## Maximum atomic spin moment and mean nearest-neighbour distance calculated for films that contain cobalt

In this example, 11 films that contain cobalt are compared. Their maximum atomic spin moment and mean nearest-neighbour distance were calculated with PBEsol, using the unnamed code.

```
crystal,crystal structure,film,max. spin moment of an atom (μB),mean nearest-neighbour distance (Å)
FeCoB2(100),I-4m2,5.8 Å,1.841,1.910
Th2CoN3(100),Immm,3.5 Å,0.516,2.038
CoPtGe2(010),–,"7 Å, Co at the surface",0.288,2.311
CoRuSiGe(100),P2_1,13.9 Å,0.622,2.326
Fe2Co(010),Fmmm,4.0 Å,2.641,2.357
FeCoNi(100),I4mm,6.1 Å,2.810,2.372
FeCo(110),CsCl type,7.9 Å,2.843,2.380
MnFe2Co2(010),Imm2,3.5 Å,3.075,2.413
Fe2Co4Ni(100),C2/m,14.9 Å,2.651,2.421
Fe3Co4Ni6Cu2(100),–,"11 Å, Cu at the surface",2.654,2.428
MnAl2Co(110),–,"8 Å, Al at the surface",2.761,2.437
```

Of all crystals in the table, MnAl2Co(110) has the largest mean nearest-neighbour distance, 2.437 Å, while FeCoB2(100) has the smallest mean nearest-neighbour distance, 1.910 Å. When the crystals are compared in pairs, the one with the larger mean nearest-neighbour distance usually also has the larger maximum atomic spin moment.

Not all crystals follow the trend, as Fe2Co4Ni(100) and FeCoNi(100) show. The mean nearest-neighbour distance is larger for Fe2Co4Ni(100) (2.421 Å versus 2.372 Å), but the maximum atomic spin moment of Fe2Co4Ni(100), 2.651 μB, is smaller than that of FeCoNi(100), 2.810 μB. A further exception is found for Fe3Co4Ni6Cu2(100) and FeCo(110). The larger mean nearest-neighbour distance is held by Fe3Co4Ni6Cu2(100) (2.428 Å against 2.380 Å), yet its maximum atomic spin moment is smaller: 2.654 μB compared with 2.843 μB for FeCo(110).